## Volume per atom and elastic constant C44 of crystals of four elements

The following table gives the volume per atom and elastic constant C44 of 16 crystals of four elements. The values are results of PBEsol calculations carried out in the unnamed code.

| crystal | structure | volume per atom (Å³) | C44 (GPa) |
|---|---|---|---|
| Y2Sc5GaN8 | P4/mmm | 11.8 | 140 |
| TiNbAlC | P-6m2 | 13.9 | 132 |
| Al6Co3PtRu2 | P4/mmm | 12.5 | 124 |
| Al3NiCuRu | P4mm | 12.6 | 111 |
| Ca2TaAlO6 | Fm-3m | 11.2 | 104 |
| VWCS | R3m | 11.9 | 69 |
| Th2SbIO2 | P4mm | 21.4 | 67 |
| Ni2Ru2SiGe | P4mm | 12.4 | 66 |
| AgIrRuMo | P3m1 | 14.8 | 65 |
| Ga3AsPN | P3m1 | 17.9 | 44 |
| MgCd2HgS4 | I-42m | 24.3 | 26 |
| Mg2GaAgSe4 | I-42m | 25.2 | 22 |
| CdSnAsP | R3m | 26.6 | 17 |
| BeCd5Te4Se2 | P3m1 | 30.0 | 13 |
| Hg3TeSeS | P3m1 | 29.4 | 12 |
| KAs4IO6 | P6/mmm | 18.4 | 2 |

The elastic constant C44 and the volume per atom broadly run against each other: crystals whose elastic constant C44 is higher mostly have a smaller volume per atom. An exception is TiNbAlC: its elastic constant C44 is higher than that of VWCS (132 GPa against 69 GPa), yet its volume per atom is larger (13.9 Å³ against 11.9 Å³).